For 9 crystals that contain silicon, the minimum direct gaps were calculated with HSE06, using VASP, and the results are collected in the following table. All structures used here had been relaxed beforehand, with PBE. No calculation is needed for the mean atomic mass, which is determined by the formula of each crystal.

<table>
<tr><th>crystal</th><th>mean atomic mass (u)</th><th>minimum direct gap (eV)</th></tr>
<tr><td>SiGe2 (Cmcm)</td><td>57.8</td><td>0.68</td></tr>
<tr><td>ZnSiN2 (R3m)</td><td>30.4</td><td>1.84</td></tr>
<tr><td>ZrPtSi (half-Heusler)</td><td>104.8</td><td>2.49</td></tr>
<tr><td>HfSiO4 (Cmmm)</td><td>45.1</td><td>3.44</td></tr>
<tr><td>Hf2TiSiO8 (Cmm2)</td><td>46.7</td><td>3.67</td></tr>
<tr><td>Si3N4 (P31c)</td><td>20.0</td><td>6.16</td></tr>
<tr><td>LuScSi2O7 (C2)</td><td>35.3</td><td>6.66</td></tr>
<tr><td>MgSiO3 (R3c)</td><td>20.1</td><td>6.88</td></tr>
<tr><td>SiO2 (Fd-3m)</td><td>20.0</td><td>7.12</td></tr>
</table>

On the whole, a larger minimum direct gap is accompanied by a lower mean atomic mass, though some exceptions occur. If Hf2TiSiO8 is compared with ZnSiN2, the tendency is seen to be reversed. The minimum direct gap of Hf2TiSiO8 (3.67 eV) is larger than that of ZnSiN2 (1.84 eV), whereas its mean atomic mass (46.7 u) is higher than that of ZnSiN2 (30.4 u). A mean minimum direct gap of 5.55 eV is obtained for the 5 crystals that contain oxygen, and one of 2.79 eV for the rest.